Computed values of minimum direct gap and mean nearest-neighbour distance in sheets that contain tellurium

Below are minimum direct gap and mean nearest-neighbour distance for 8 sheets that contain tellurium. Every value is a calculated result. The calculations used PBEsol and were run in Quantum ESPRESSO.

| crystal | minimum direct gap (eV) | mean nearest-neighbour distance (Å) |
|---|---|---|
| Y2Te2Se | 1.4 | 2.951 |
| MoTeS | 1.5 | 2.516 |
| Al2TeSe | 1.8 | 2.516 |
| GeBi2Te3Se | 0.5 | 2.945 |
| BiSbTe3 | 1.0 | 3.013 |
| In2TeSe | 1.5 | 2.731 |
| ZrTeSe | 0.6 | 2.737 |
| GaTlTeSe | 1.3 | 2.655 |

As a rule, the mean nearest-neighbour distance is smaller in crystals whose minimum direct gap is larger. Compare Y2Te2Se with ZrTeSe. The minimum direct gap is 1.4 eV for Y2Te2Se and 0.6 eV for ZrTeSe, so it is larger for Y2Te2Se. The mean nearest-neighbour distance is 2.951 Å for Y2Te2Se and 2.737 Å for ZrTeSe, which is larger for Y2Te2Se. The minimum direct gap ranges from 0.5 eV for GeBi2Te3Se to 1.8 eV for Al2TeSe.